The table covers 13 bromine-doped crystals. Its columns give the distance to the site's neighbours and change in volume per atom, computed with PBE+D3(BJ) in Quantum ESPRESSO.

| crystal | crystal structure | defect | mean distance to neighbours (Å) | change in volume (%) |
|---|---|---|---|---|
| SiPCl | Cc | Br-doped, cell of 30 atoms | 2.2437 | 0.650 |
| Al2SeS | P-6m2 | Br-doped, cell of 32 atoms | 2.6368 | -0.339 |
| Hg3TeS2 | C2 | Br-doped, cell of 24 atoms | 2.8233 | 1.050 |
| Se | P3_221 | Br-doped, cell of 27 atoms | 2.8404 | -1.025 |
| In4Te2SeS | P3m1 | Br-doped, cell of 32 atoms | 2.8693 | 1.496 |
| In2SeS | R3m | Br-doped, cell of 32 atoms | 2.8710 | 1.730 |
| In4Se3S | P3m1 | Br-doped, cell of 32 atoms | 2.8842 | 1.581 |
| Sn2Se3S | P2/m | Br-doped, cell of 24 atoms | 2.9121 | 1.485 |
| BiI | C2/m | Br-doped, cell of 24 atoms | 2.9429 | -0.739 |
| SbSeI | Pnma | Br-doped, cell of 24 atoms | 2.9653 | 0.976 |
| BiSb3Te4Se2 | P1 | Br-doped, cell of 30 atoms | 3.0803 | 1.425 |
| BiTe | P-3m1 | Br-doped, cell of 36 atoms | 3.1276 | 0.278 |
| BiSbTe2S | R3m | Br-doped, cell of 35 atoms | 3.1342 | 1.465 |

Of all the crystals here, Br-doped In2SeS has the largest change in volume per atom: 1.730 %. At the other end sits Br-doped Se, with -1.025 %. Do not look for a pattern between change in volume per atom and distance to the site's neighbours here. The table shows none. Take the averages. The 3 crystals that contain indium come to 1.602 % in change in volume per atom, and the rest to 0.523 %.